Values of minimum direct gaps for 8 crystals of three elements are given below. They were calculated with VASP at the evGW@r2SCAN level. The geometries used here come from a prior r2SCAN relaxation. Unlike the other columns, the mean atomic mass follows directly from the formula.

```
crystal,minimum direct gap (eV),mean atomic mass (u)
LaNbSe4 (I4_1/a),2.078,91.28
AlIn2N3 (Imm2),1.617,49.77
HfSnS4 (P-4m2),2.408,70.91
Al3As2P (I-4m2),2.862,43.63
Hf3SnS8 (P2),1.577,75.89
LiNbO2 (P6_3/mmc),2.735,32.96
CaWO4 (I4_1/a),7.090,47.99
Na3AsS4 (I-42m),5.524,34.02
```

Where the minimum direct gap is larger, the mean atomic mass is mostly lower. An exception: CaWO4 has a larger minimum direct gap than LiNbO2 (7.090 eV against 2.735 eV), yet its mean atomic mass of 47.99 u is higher than the 32.96 u of LiNbO2. CaWO4 has the largest minimum direct gap in the table, at 7.090 eV. Hf3SnS8 has the smallest, at 1.577 eV.